The table gives the density of states near the Fermi level and work function calculated for 10 films with (110) faces. The calculations were performed with GPAW at the PBE+D3 level. All calculations were performed on geometries previously relaxed with PBEsol.

| crystal | crystal structure | film | DOS within 0.2 eV of the Fermi level (states/eV per atom) | work function (eV) |
|---|---|---|---|---|
| SrZn2Ag(110) | P4/mmm | 12.1 Å | 0.499 | 2.9 |
| Li3Cd(110) | Fm-3m | 9.3 Å | 0.539 | 3.1 |
| LiPb(110) | CsCl type | 9.9 Å | 0.466 | 3.5 |
| LiInCuAu(110) | F-43m | 8.8 Å | 0.384 | 3.7 |
| Li2AuSn(110) | F-43m | 6.8 Å | 0.415 | 3.8 |
| MgAu(110) | – | 9 Å, Mg at the surface | 0.365 | 3.9 |
| CuSn4(110) | Ccce | 11.1 Å | 0.453 | 4.0 |
| Al2CuAg(110) | P4mm | 5.9 Å | 0.364 | 4.4 |
| MgCdAu2(110) | – | 9 Å, Cd at the surface | 0.334 | 4.4 |
| ZnCu(110) | CsCl type | 12.3 Å | 0.292 | 4.6 |

Crystals with a larger work function tend to have a lower density of states near the Fermi level. A deviation is observed for CuSn4(110) compared with LiInCuAu(110). Its work function is larger (4.0 eV against 3.7 eV), but its density of states near the Fermi level (0.453 states/eV per atom) is higher than that of LiInCuAu(110) (0.384 states/eV per atom). The 4 crystals that contain lithium have a mean density of states near the Fermi level of 0.451 states/eV per atom, compared with 0.385 states/eV per atom for the others. The lowest density of states near the Fermi level is obtained for ZnCu(110), with 0.292 states/eV per atom, and the highest for Li3Cd(110), with 0.539 states/eV per atom.